Using CP2K, the effective electron mass and mean nearest-neighbour distance of the 9 sheets that contain tellurium collected in this table were computed with PBE.

```
crystal      electron mass (mₑ)  mean nearest-neighbour distance (Å)
WTeSe                     0.326                                2.635
GeBi2Te3Se                0.103                                3.002
BiSbTe2Se                 0.097                                3.039
BiSb3Te4Se2               0.099                                3.020
WTe2                      0.307                                2.755
TeO2                      0.506                                1.996
GeSb2Te3Se                0.101                                2.950
W2TeSe3                   0.390                                2.583
Sb4Te3S3                  0.143                                2.758
```

- Across the table, the effective electron mass ranges from 0.097 mₑ for BiSbTe2Se to 0.506 mₑ for TeO2.
- Moving to entries with a larger effective electron mass, one usually finds that the mean nearest-neighbour distance is smaller.
- Compared with GeSb2Te3Se, GeBi2Te3Se has a larger effective electron mass (0.103 mₑ vs. 0.101 mₑ) and still a larger mean nearest-neighbour distance (3.002 Å vs. 2.950 Å), contrary to the trend.
- Splitting the table into the 4 crystals that contain antimony and the rest gives mean values of effective electron mass of 0.110 mₑ and 0.326 mₑ, respectively.